**Density and volume per atom of crystals of four elements**

Below are the density and volume per atom of 7 crystals of four elements. They come from PBEsol+D3(BJ)+U calculations in VASP 6.6.1. The mean atomic mass is not a calculated result. It follows from the formula.

| crystal | structure | density (g/cm³) | mean atomic mass (u) | volume per atom (Å³) |
|---|---|---|---|---|
| ZnCu2GeS4 | I-42m | 4.693 | 49.2 | 17.4 |
| ZnCdSeS | P3m1 | 5.389 | 72.2 | 22.2 |
| ZnCdSn2As4 | I-4 | 5.808 | 89.4 | 25.6 |
| ZnCu2GeSe4 | I-42m | 5.889 | 72.6 | 20.5 |
| ZnCdTeSe | Pmm2 | 5.994 | 96.1 | 26.6 |
| ZnCu2GeTe4 | I-42m | 6.316 | 96.9 | 25.5 |
| ZnHgTeSe | Pmm2 | 7.306 | 118.1 | 26.8 |

The volume per atom ranges from 17.4 Å³ for ZnCu2GeS4 to 26.8 Å³ for ZnHgTeSe. The volume per atom largely follows the mean atomic mass. Crystals with a higher mean atomic mass mostly show a larger volume per atom. ZnCu2GeSe4 and ZnCdSeS go against this trend. The mean atomic mass of ZnCu2GeSe4 is higher (72.6 u against 72.2 u). Yet its volume per atom is smaller: 20.5 Å³ against 22.2 Å³. Consider ZnCu2GeS4 17.4 Å³, ZnCu2GeSe4 20.5 Å³, ZnCu2GeTe4 25.5 Å³. Here one element is replaced by the next one down its group. Each step raises the volume per atom. The mean volume per atom is 26.3 Å³ among the 3 crystals that contain tellurium and 21.4 Å³ among the remaining ones.